The calculations used PBE+D3(BJ) in GPAW 26.7.0 and cover 7 sheets that contain copper. For each, the table gives the mean nearest-neighbour distance, layer spacing and density of states near the Fermi level.

\begin{tabular}{lrrrr}
\hline
crystal & form & mean nearest-neighbour distance (Å) & layer spacing (Å) & DOS within 0.2 eV of the Fermi level (states/eV per atom) \\
\hline
CuSnO2 & 2 layers & 2.027 & 4.326 & 0.29 \\
Cu2TeS & 3 layers & 2.381 & 5.444 & 0.64 \\
CuBrCl & 5 layers & 2.332 & 5.736 & 0.76 \\
AlCuAsI & 2 layers & 2.499 & 6.974 & 0.36 \\
ScCuAsCl & 3 layers & 2.460 & 6.984 & 0.93 \\
Al2CuS4 & parallel, S over Cu & 2.263 & 11.880 & 0.31 \\
GaCuSb2Se5 & 2 layers & 2.691 & 15.369 & 0.20 \\
\hline
\end{tabular}

No consistent trend connects the density of states near the Fermi level with the layer spacing in this table.